**Computed maximum atomic spin moment, mean nearest-neighbour distance and density, crystals of three elements**

For 9 crystals of three elements, maximum atomic spin moment, mean nearest-neighbour distance and density were calculated with PBEsol, using VASP 6.6.1. The results are collected below.

```
crystal           structure  max. spin moment of an atom (μB)  mean nearest-neighbour distance (Å)  density (g/cm³)
MnNiTe2                R-3m                              3.70                                 2.67            7.746
Ti3Fe3Sn2             P-6m2                              1.99                                 2.62            7.397
MnCu2Sn                Cmcm                              3.22                                 2.61            8.794
Fe2Ni3Pd3                Pm                              2.75                                 2.51           10.222
Fe2Co3Cu3             P-4m2                              2.64                                 2.47            9.078
PrCrS3     cubic perovskite                              2.49                                 2.46            5.112
Hf4CrN5                I4/m                              1.99                                 2.18           12.753
Mn3SnN                Pm-3m                              0.88                                 2.07            8.867
YNiO3                  R-3c                              0.23                                 1.97            6.394
```

Most crystals with a larger mean nearest-neighbour distance also have a larger maximum atomic spin moment, with some exceptions. The trend does not always hold. Ti3Fe3Sn2 has a larger mean nearest-neighbour distance than Fe2Co3Cu3 (2.62 Å against 2.47 Å), yet its maximum atomic spin moment is smaller: 1.99 μB compared with 2.64 μB. At 3.70 μB, the maximum atomic spin moment of MnNiTe2 is the largest in the table. At 0.23 μB, that of YNiO3 is the smallest.